For 10 point defects in crystals that contain silicon, the change in volume per atom, distance to the site's neighbours and substitution energy were calculated with PET-OMat-S using UPET 0.3.1, and the results are given below.

| crystal | crystal structure | defect | change in volume (%) | mean distance to neighbours (Å) | substitution energy (eV) |
|---|---|---|---|---|---|
| Si2Ge2Sn | R3m | As-doped, cell of 30 atoms | 1.02 | 2.6316 | 0.1 |
| TiWSi2 | P-6m2 | Hf-doped, cell of 36 atoms | 1.02 | 2.6839 | -0.6 |
| SiGe | P2_1/m | As-doped, +2% biaxial strain in the (001) plane, cell of 32 atoms | 0.08 | 2.5142 | 0.2 |
| Si5C3 | Pm | Bi-doped, cell of 32 atoms | 2.50 | 2.2605 | 4.1 |
| SiGe2Sn3C6 | Cm | Ga-doped, cell of 36 atoms | 0.38 | 2.1186 | 0.3 |
| Cr3Si | Pm-3n | Ti-doped, cell of 32 atoms | 1.31 | 2.6582 | -0.2 |
| HfSiO4 | I4_1/amd | Na-doped, cell of 36 atoms | 2.42 | 2.3734 | 12.7 |
| W3MoSi7Ge | Amm2 | Ti-doped, cell of 24 atoms | 0.29 | 2.6298 | -0.4 |
| CdSiAs2 | I-42d | Ga-doped, cell of 40 atoms | -0.55 | 2.5617 | 0.2 |
| Si7Sn | P3m1 | As-doped, cell of 32 atoms | -1.52 | 2.4537 | -0.4 |

Na-doped HfSiO4 had the highest substitution energy in the table (12.7 eV), and Hf-doped TiWSi2 had the lowest substitution energy (-0.6 eV). As a tendency, the substitution energy was lower for crystals with a larger distance to the site's neighbours. As-doped Si2Ge2Sn was an exception when compared with As-doped Si7Sn. Its distance to the site's neighbours was larger, 2.6316 Å against 2.4537 Å, and yet its substitution energy was higher, 0.1 eV against -0.4 eV.